Band gaps for a set of crystals that contain oxygen

This file holds band gaps for 16 crystals that contain oxygen. The values come from PBEsol calculations run in CP2K. The structures used here come from an earlier relaxation with PBE. Note on mean atomic mass: it is derived from the formula alone.

<table>
<tr><th>crystal</th><th>band gap (eV)</th><th>mean atomic mass (u)</th></tr>
<tr><td>MgZnO2 (Pmn2_1)</td><td>1.48</td><td>30.4</td></tr>
<tr><td>Ca2VRhO6 (P4/mmm)</td><td>0.00</td><td>33.0</td></tr>
<tr><td>TiNbO4 (Cmmm)</td><td>0.00</td><td>34.1</td></tr>
<tr><td>Li2VOsO6 (R3)</td><td>0.00</td><td>35.1</td></tr>
<tr><td>ZrHfTi2O8 (C2/m)</td><td>2.07</td><td>41.1</td></tr>
<tr><td>Sr2TiRuO6 (P4/mbm)</td><td>0.00</td><td>42.0</td></tr>
<tr><td>BaTiO3 (P4mm)</td><td>1.76</td><td>46.6</td></tr>
<tr><td>La2AlGaO6 (R-3)</td><td>4.34</td><td>47.1</td></tr>
<tr><td>W2SeO9 (Cmmm)</td><td>0.00</td><td>49.2</td></tr>
<tr><td>PbAs2O6 (P-31m)</td><td>1.86</td><td>50.3</td></tr>
<tr><td>TaNbO5 (Imma)</td><td>1.80</td><td>50.6</td></tr>
<tr><td>LaLuNb2O8 (C2)</td><td>3.59</td><td>52.3</td></tr>
<tr><td>ZrHfO4 (P2_1/c)</td><td>3.56</td><td>55.6</td></tr>
<tr><td>InCu3O2 (Pmma)</td><td>0.00</td><td>56.2</td></tr>
<tr><td>Rb2O (R-3m)</td><td>0.20</td><td>62.3</td></tr>
<tr><td>TiNbPb2O6 (P4/mmm)</td><td>0.00</td><td>65.1</td></tr>
</table>

ZrHfO4 and InCu3O2 are close in mean atomic mass, with 55.6 u and 56.2 u. Still, their values of band gap are far apart, 3.56 eV and 0.00 eV. In this table, the mean atomic mass says little about the band gap. Measured band gaps are usually larger than those calculated with PBEsol.